**Elastic constant C33, shear modulus and minimum direct gap of crystals of four elements, calculated values**

Using PBEsol in Quantum ESPRESSO, we calculated the elastic constant C33, shear modulus and minimum direct gap of 6 crystals of four elements, which the table below summarizes.

| crystal | C33 (GPa) | shear modulus (GPa) | minimum direct gap (eV) |
|---|---|---|---|
| AlB2AsP2 (I-4m2) | 248 | 88.71 | 0.56 |
| LaSc2S4I (P4/mmm) | 72 | 14.51 | 0.69 |
| GaBSbP (P3m1) | 237 | 65.49 | 0.84 |
| YScAl2N4 (R3m) | 482 | 138.18 | 1.18 |
| AlGa2BN4 (P-42m) | 333 | 140.03 | 2.88 |
| ScAl2InO6 (P-3m1) | 314 | 97.14 | 3.11 |

A larger minimum direct gap is, in most cases, accompanied by a higher shear modulus. The trend does not hold for LaSc2S4I and AlB2AsP2. Although the minimum direct gap of LaSc2S4I is larger (0.69 eV compared with 0.56 eV), its shear modulus is lower, at 14.51 GPa against 88.71 GPa.